**Calculated Debye temperature and Young's modulus for crystals of space group Pm-3m**

For 17 crystals of space group Pm-3m, we calculated the Debye temperature and Young's modulus with r2SCAN in the unnamed plane-wave code, and the results are gathered in the table below.

| crystal | elastic Debye temperature (K) | Young's modulus (GPa) |
|---|---|---|
| La4Bi3Sb | 201 | 75.62 |
| Pb4Se3S | 208 | 74.40 |
| Sr4Te3S | 235 | 60.50 |
| Y4Bi3Sb | 237 | 92.79 |
| Yb4Se3S | 268 | 109.34 |
| Ca3GeAs | 289 | 53.23 |
| La3AlN | 311 | 111.86 |
| Cd4S3O | 320 | 106.37 |
| Ca3GeP | 333 | 59.81 |
| Cd4SO3 | 347 | 128.27 |
| ZnCd3O4 | 388 | 151.07 |
| Y3MgN | 396 | 125.24 |
| Ca3GeN | 424 | 99.40 |
| Ti3CdC | 574 | 266.41 |
| NbO | 668 | 396.46 |
| V4N3O | 724 | 329.85 |
| Ti3NbC4 | 899 | 487.45 |

The Debye temperature ranges from 201 K for La4Bi3Sb up to 899 K for Ti3NbC4. Crystals with a higher Young's modulus mostly have a higher Debye temperature as well, although this is a tendency rather than a strict rule. An exception appears with La4Bi3Sb and Ca3GeAs. The Debye temperature of La4Bi3Sb is lower (201 K, against 289 K for Ca3GeAs), even though La4Bi3Sb has the higher Young's modulus (75.62 GPa, against 53.23 GPa). The mean Debye temperature is 276 K among the 5 crystals that contain sulfur and 454 K among the rest. Consider Ca3GeN 424 K, Ca3GeP 333 K, Ca3GeAs 289 K. Here a single element is replaced by the one below it in the same group, and each time the Debye temperature decreases.